Computed density and mean nearest-neighbour distance of crystals that contain molybdenum

The following table gives the density and mean nearest-neighbour distance of 8 crystals that contain molybdenum. The values are results of SevenNet-0 calculations carried out in SevenNet 0.13.0. Unlike the other quantities, the mean atomic mass requires no calculation beyond the formula.

| crystal | structure | density (g/cm³) | mean atomic mass (u) | mean nearest-neighbour distance (Å) |
|---|---|---|---|---|
| HfNbCr2Mo4 | P4/mmm | 9.9 | 94.9 | 2.7302 |
| W2Mo4Si3C3 | P321 | 9.3 | 72.6 | 2.2906 |
| NiMo3 | Cu3Au type | 9.8 | 86.6 | 2.7527 |
| W7Mo | C2/m | 17.7 | 172.9 | 2.7544 |
| ZrAlMo4N6 | P-3m1 | 7.8 | 48.8 | 2.1603 |
| MoGe | P2_13 | 8.9 | 84.3 | 2.5205 |
| Co6WMo | P-6m2 | 11.4 | 79.2 | 2.4950 |
| Ba2FeMoO6 | P4/mmm | 6.3 | 52.2 | 2.1869 |

On the whole, the mean nearest-neighbour distance is larger where the mean atomic mass is higher. HfNbCr2Mo4 and NiMo3 do not fit the pattern. With 94.9 u, HfNbCr2Mo4 has a higher mean atomic mass than NiMo3 with 86.6 u, yet the mean nearest-neighbour distance of HfNbCr2Mo4 (2.7302 Å) is smaller than that of NiMo3 (2.7527 Å). The mean nearest-neighbour distance ranges from 2.1603 Å for ZrAlMo4N6 to 2.7544 Å for W7Mo.